Below are 8 crystals of space group R3m with their effective electron mass, elastic constant C33 and effective hole mass. The values were calculated with r2SCAN, using GPAW 26.7.0.

| crystal | electron mass (mₑ) | C33 (GPa) | hole mass (mₑ) |
|---|---|---|---|
| GaAlSb2 | 0.061 | 112.1 | 0.1 |
| GaAlAs2 | 0.089 | 153.3 | 0.2 |
| ZnAlSbSe | 0.136 | 115.5 | 0.2 |
| Cd2SeS | 0.120 | 89.6 | 0.3 |
| ZnAlPSe | 0.358 | 152.5 | 0.3 |
| NbCu3Te3Se | 0.983 | 60.2 | 0.4 |
| NbAg3Te3Se | 1.093 | 35.5 | 0.5 |
| Li3NbTe3Se | 1.436 | 13.0 | 1.1 |

There is a tendency for the elastic constant C33 to be lower in crystals whose effective hole mass is larger. An exception is ZnAlPSe: its effective hole mass is larger than that of GaAlSb2 (0.3 mₑ against 0.1 mₑ), yet its elastic constant C33 is higher (152.5 GPa against 112.1 GPa). The elastic constant C33 ranges from 13.0 GPa for Li3NbTe3Se to 153.3 GPa for GaAlAs2.